## A table of crystals of two elements with their densities of states near the Fermi level

For 9 crystals of two elements, the densities of states near the Fermi level were calculated with r2SCAN+rVV10, using VASP 6.6.1, and are collected in the table that follows. The geometries were not optimized anew: they had been relaxed beforehand with PBEsol. The mean atomic mass requires no calculation of the kind described above, since it is fixed by the formula.

```
crystal	structure	mean atomic mass (u)	DOS within 0.2 eV of the Fermi level (states/eV per atom)
SnP3	R-3m	52.9	0.21
VSn2	P6_422	96.1	0.24
Fe3Ge	Cu3Au type	60.0	0.46
Au3Se2	P-42_1m	149.8	0.71
NbGe2	P6_222	79.4	0.38
Au3Hg2	C2/m	198.4	0.26
V2N	P-31m	38.6	0.51
TiN	rock salt	30.9	0.39
ScGa3	Cu3Au type	63.5	0.41
```

The density of states near the Fermi level ranges from 0.21 states/eV per atom for SnP3 to 0.71 states/eV per atom for Au3Se2. For these crystals, knowing the mean atomic mass tells us little about the density of states near the Fermi level.